Band gaps in a set of crystals of space group P3_121

Calculations with HSE06@PBE, run in GPAW, provide the band gaps of the 12 crystals of space group P3_121 listed below. All calculations start from geometries that had been relaxed with r2SCAN. The column for mean atomic mass follows from the formula of each crystal and does not depend on the calculations.

| crystal | band gap (eV) | mean atomic mass (u) |
|---|---|---|
| Te | 0.69 | 127.6 |
| HgTe | 1.11 | 164.1 |
| HgSe | 1.61 | 139.8 |
| Se | 1.70 | 79.0 |
| HgS | 2.39 | 116.3 |
| InSbO4 | 3.40 | 50.1 |
| AlSbO4 | 4.65 | 35.5 |
| InPO4 | 5.00 | 35.0 |
| ZrO2 | 6.15 | 41.1 |
| BAsO4 | 6.46 | 25.0 |
| AlNO4 | 7.85 | 17.5 |
| B2O3 | 8.53 | 13.9 |

A larger band gap is usually accompanied by a lower mean atomic mass in this table. Not every crystal fits. HgTe has a larger band gap than Te (1.11 eV against 0.69 eV), but a higher mean atomic mass (164.1 u against 127.6 u). Descending one group of the periodic table, as in HgS 2.39 eV, HgSe 1.61 eV, HgTe 1.11 eV, the band gap falls steadily.